Using VASP at the r2SCAN level, we calculated the maximum zone-centre phonon frequency without LO shift and band gap of 11 crystals of space group Cmmm. The results are tabulated below. The calculations do not produce the mean atomic mass, which is determined by the formula of each crystal.

```
crystal,mean atomic mass (u),"max. phonon at Γ, no LO shift (cm⁻¹)",band gap (eV)
Y2PF3,44,517.93,1.19
YAlIn2N4,50,618.23,0.90
WMo,140,250.77,0.00
NbSi,60,410.20,0.00
CaBrCl,52,235.77,5.39
TaW,182,194.26,0.00
Ti2AlGa,48,349.58,0.00
ZrTiO4,34,797.30,2.50
VW,117,276.39,0.00
InAsO4,42,806.11,0.70
SnSiO4,35,859.24,2.98
```

Crystals with a higher mean atomic mass generally have a smaller band gap, although the trend is not without exceptions. The tendency does not hold for CaBrCl and InAsO4. The mean atomic mass is 52 u for CaBrCl and 42 u for InAsO4, while the band gap is 5.39 eV and 0.70 eV respectively, so the band gap of CaBrCl is larger. Averaged over the 3 crystals that contain tungsten, the band gap is 0.00 eV. The remaining crystals average 1.71 eV.